## Computed minimum optical phonon frequency, density and maximum zone-centre phonon frequency without LO shift of crystals that contain aluminium

Calculations with PET-OMAD-S in UPET gave the minimum optical phonon frequency, density and maximum zone-centre phonon frequency without LO shift shown here. The table contains 6 crystals that contain aluminium. The mean atomic mass is not a result of the calculations. It follows from the formula.

| crystal | structure | min. optical phonon at Γ (cm⁻¹) | density (g/cm³) | max. phonon at Γ, no LO shift (cm⁻¹) | mean atomic mass (u) |
|---|---|---|---|---|---|
| Al2GaAs2N | Imm2 | 90.6 | 4.40 | 687 | 48 |
| Al4SbP3 | Amm2 | 57.7 | 2.99 | 426 | 40 |
| AlCN2 | P6_3/mmc | 197.8 | 3.14 | 1878 | 17 |
| Al3In3As2P4 | Cm | 56.7 | 4.09 | 415 | 58 |
| AlIn6Sb7 | I-4m2 | 29.5 | 5.51 | 300 | 112 |
| Al4SbP3 | R3m | 51.7 | 3.00 | 434 | 40 |

In most cases, the crystal with the higher minimum optical phonon frequency also has the higher maximum zone-centre phonon frequency without LO shift. Some pairs break this pattern. Against the trend, the maximum zone-centre phonon frequency without LO shift of Al4SbP3 (Amm2) is lower than that of Al4SbP3 (R3m), at 426 cm⁻¹ against 434 cm⁻¹. This holds although the minimum optical phonon frequency of Al4SbP3 (Amm2) is higher, at 57.7 cm⁻¹ against 51.7 cm⁻¹.